Density, mean nearest-neighbour distance, effective electron mass and band gap of crystals that contain selenium

Below are density, mean nearest-neighbour distance, effective electron mass and band gap of 10 crystals that contain selenium. All values were calculated with r2SCAN in GPAW.

```json
[
  {"crystal": "ZnPb2Te2Se", "structure": "P3m1", "density (g/cm³)": 7.20, "mean nearest-neighbour distance (Å)": 2.86, "electron mass (mₑ)": 0.21, "band gap (eV)": 0.710},
  {"crystal": "Cs8TeSeS2", "structure": "C2/m", "density (g/cm³)": 3.69, "mean nearest-neighbour distance (Å)": 3.58, "electron mass (mₑ)": 0.35, "band gap (eV)": 2.195},
  {"crystal": "Na6B2Se5S", "structure": "P1", "density (g/cm³)": 3.02, "mean nearest-neighbour distance (Å)": 2.35, "electron mass (mₑ)": 1.44, "band gap (eV)": 2.506},
  {"crystal": "BeCd2SeS2", "structure": "P3m1", "density (g/cm³)": 4.62, "mean nearest-neighbour distance (Å)": 2.35, "electron mass (mₑ)": 0.18, "band gap (eV)": 1.417},
  {"crystal": "Li2Se", "structure": "antifluorite", "density (g/cm³)": 2.85, "mean nearest-neighbour distance (Å)": 2.60, "electron mass (mₑ)": 0.37, "band gap (eV)": 3.478},
  {"crystal": "Cd2Hg2SeS3", "structure": "P3m1", "density (g/cm³)": 6.24, "mean nearest-neighbour distance (Å)": 2.57, "electron mass (mₑ)": 0.06, "band gap (eV)": 0.432},
  {"crystal": "LiScSe2", "structure": "I4_1/amd", "density (g/cm³)": 4.24, "mean nearest-neighbour distance (Å)": 2.69, "electron mass (mₑ)": 0.44, "band gap (eV)": 1.287},
  {"crystal": "MgSe", "structure": "rock salt", "density (g/cm³)": 4.18, "mean nearest-neighbour distance (Å)": 2.74, "electron mass (mₑ)": 0.30, "band gap (eV)": 2.501},
  {"crystal": "CsAu3Se2", "structure": "P-3m1", "density (g/cm³)": 7.73, "mean nearest-neighbour distance (Å)": 2.69, "electron mass (mₑ)": 0.36, "band gap (eV)": 2.267},
  {"crystal": "Rb2Cu2TeSe", "structure": "P4mm", "density (g/cm³)": 5.14, "mean nearest-neighbour distance (Å)": 2.92, "electron mass (mₑ)": 0.16, "band gap (eV)": 0.820}
]
```

The band gap and the effective electron mass tend to rise together: a larger band gap mostly comes with a larger effective electron mass. The trend fails for MgSe against LiScSe2. Band gap: 2.501 eV and 1.287 eV. Effective electron mass: 0.30 mₑ and 0.44 mₑ. So MgSe has the larger band gap, yet its effective electron mass is smaller.